### Computed elastic constant C13 and volume per atom across crystals that contain chromium

The table below lists the elastic constant C13 and volume per atom of 10 crystals that contain chromium, all calculated with MACE-MPA-0 in MACE 0.3.16.

| crystal | structure | C13 (GPa) | volume per atom (Å³) |
|---|---|---|---|
| ZrTi5CrN7 | I4mm | 114.34 | 9.97 |
| Ta3CrN4 | R-3m | 271.62 | 10.22 |
| Nb3CrMoN5 | P3m1 | 197.70 | 10.34 |
| TiNbCr2N2 | P4mm | 115.81 | 10.92 |
| NbCrAlC | P6_3mc | 119.13 | 12.99 |
| CrCoAsP | P3m1 | 111.49 | 13.34 |
| TaCr2W2 | I4/mmm | 198.43 | 14.88 |
| Cr3SnP | P-42_1m | 52.94 | 15.39 |
| Rb2KCr2AgO8 | P-3m1 | 14.27 | 18.26 |
| KCrS2 | R-3m | 33.44 | 20.52 |

If you sort by volume per atom, KCrS2 comes out on top with 20.52 Å³, while ZrTi5CrN7 sits at the bottom with 9.97 Å³. Looking at elastic constant C13 and volume per atom side by side, most crystals with a higher elastic constant C13 show a smaller volume per atom. The trend does not hold for TaCr2W2 and ZrTi5CrN7. TaCr2W2 has a higher elastic constant C13 than ZrTi5CrN7 (198.43 GPa and 114.34 GPa). Its volume per atom of 14.88 Å³ is still larger than the 9.97 Å³ of ZrTi5CrN7. Similar elastic constant C13 does not guarantee similar volume per atom: Nb3CrMoN5 has 197.70 GPa and 10.34 Å³, while TaCr2W2 has 198.43 GPa and 14.88 Å³.